Below are 9 crystals that contain aluminium with their minimum direct gaps, as calculated using VASP 6.6.1 with DSH. Structures used here had been relaxed beforehand with PBEsol. Mean atomic mass in the table comes from the chemical formula, not from the calculations.

```
crystal,structure,minimum direct gap (eV),mean atomic mass (u)
NbAlO4,P2_12_12,4.9,30.6
Al2GaSb3,Imm2,1.7,81.5
Sc2AlInN4,P2/m,3.0,36.0
AlO,Immm,3.7,21.5
Al2GaP3,Imm2,2.7,36.1
Al2GaN3,Imm2,5.2,27.6
Al3In2As4P,Imm2,2.1,64.1
Al2GaAs3,Imm2,2.4,58.1
ScAlN2,Pmc2_1,3.6,25.0
```

Mean atomic mass and minimum direct gap tend to move in opposite directions here, with some exceptions. One exception: NbAlO4 has the higher mean atomic mass (30.6 u against 25.0 u for ScAlN2), yet its minimum direct gap (4.9 eV) is larger than that of ScAlN2 (3.6 eV). Likewise, Al2GaN3 shows a higher mean atomic mass than AlO (27.6 u vs. 21.5 u), while its minimum direct gap is larger (5.2 eV vs. 3.7 eV). Along the series Al2GaN3 5.2 eV, Al2GaP3 2.7 eV, Al2GaAs3 2.4 eV, Al2GaSb3 1.7 eV, one element moves down its group and the minimum direct gap falls at each step. Of all entries, Al2GaN3 has the largest minimum direct gap at 5.2 eV, while Al2GaSb3 has the smallest at 1.7 eV.